We ran PBEsol calculations in VASP on 8 crystals of space group P6_3/mmc, and the table shows the resulting volume per atom and density.

```
crystal   volume per atom (Å³)  density (g/cm³)
Nb4InC3                  13.20             8.21
ScMn2                    13.35             6.42
CuF                      13.40             5.12
CoS                      14.26             5.30
Ti3Ag                    16.49             6.33
LiMg2                    21.37             1.44
Li2SiPb                  21.68             4.77
Mg2AsTe2                 24.75             5.08
```

The largest volume per atom in the table belongs to Mg2AsTe2 (24.75 Å³), and the smallest to Nb4InC3 (13.20 Å³). The density and the volume per atom broadly move in opposite directions here, with a higher density typically paired with a smaller volume per atom. Ti3Ag and CuF break the pattern: Ti3Ag has the higher density of the two (6.33 g/cm³ versus 5.12 g/cm³), and still its volume per atom (16.49 Å³) is larger than that of CuF (13.40 Å³). The comparison between Ti3Ag and CuF shows that volume per atom does not settle density alone. The atoms of Ti3Ag occupy more space, but with a mean atomic mass of 62.87 u against 41.27 u, they are heavy enough to make Ti3Ag the denser crystal, as density is mean atomic mass over volume per atom. CuF and Mg2AsTe2 match closely in density (5.12 g/cm³ versus 5.08 g/cm³) but are well apart in volume per atom, where CuF has 13.40 Å³ and Mg2AsTe2 has 24.75 Å³.